The table lists 12 crystals that contain iodine. For each crystal it gives the mean nearest-neighbour distance and bulk modulus. All values were calculated with PBEsol in VASP 6.6.1.

| crystal | structure | mean nearest-neighbour distance (Å) | bulk modulus (GPa) |
|---|---|---|---|
| K2ICl | P4/mmm | 3.352 | 14.1 |
| RbSr2AsI2 | P-6m2 | 3.319 | 23.4 |
| RbLi3I4 | Pm-3m | 3.233 | 17.0 |
| CsSnI2Br | Imma | 3.223 | 18.9 |
| Cs2IF | P4/mbm | 3.109 | 12.7 |
| Li2CuI3 | P-3m1 | 2.872 | 30.4 |
| Li2IBr | P4/mmm | 2.831 | 25.1 |
| CuAgI2 | P-4m2 | 2.637 | 40.9 |
| Cu3AgI4 | P-43m | 2.609 | 45.1 |
| Li4H3I | Pm-3m | 2.494 | 26.3 |
| FePI | Pmn2_1 | 2.342 | 104.5 |
| NaIO4 | I4_1/a | 1.914 | 31.4 |

The bulk modulus mostly falls as the mean nearest-neighbour distance grows. A few crystals may break this pattern. An exception: RbSr2AsI2 has a mean nearest-neighbour distance of 3.319 Å, above the 3.109 Å of Cs2IF. Its bulk modulus, 23.4 GPa, is higher than the 12.7 GPa of Cs2IF. CuAgI2 and Li4H3I are also an exception. CuAgI2 has the larger mean nearest-neighbour distance, with 2.637 Å against 2.494 Å. Yet its bulk modulus is higher, with 40.9 GPa against 26.3 GPa. The largest mean nearest-neighbour distance belongs to K2ICl, with 3.352 Å. The smallest belongs to NaIO4, with 1.914 Å.